## Crystals that contain boron: band gaps

This page collects 9 crystals that contain boron together with their band gaps, which we calculated with vdW-DF2 using SIESTA. The crystal structures used here had been relaxed beforehand with PBE. Note on the columns: the mean atomic mass follows from the formula alone and does not depend on the calculations.

```
crystal,mean atomic mass (u),band gap (eV)
Al2GaBSb4 (Pm),77.7,0.00
Y2Al3BN6 (P3m1),29.5,2.04
Al2GaBAs4 (Pm),54.3,0.61
Al3In2BN6 (P3m1),33.8,0.40
Ba2MgB6O12 (R-3),26.5,5.27
Ba2ZnB6O12 (R-3),28.4,4.91
Al2GaBN4 (Pm),23.8,3.92
BN (wurtzite),12.4,5.86
Ba2CdB6O12 (R-3),30.7,4.34
```

Crystals with a larger band gap mostly have a lower mean atomic mass, although the trend is not strict. Ba2ZnB6O12 and Al2GaBN4 break the pattern: Ba2ZnB6O12 has the larger band gap of the two (4.91 eV versus 3.92 eV), and still its mean atomic mass (28.4 u) is higher than that of Al2GaBN4 (23.8 u).

Averaged over the 5 crystals that contain aluminium, the band gap is 1.39 eV, compared with 5.09 eV for the rest. The largest band gap in the table belongs to BN (5.86 eV), and the smallest to Al2GaBSb4 (0.00 eV).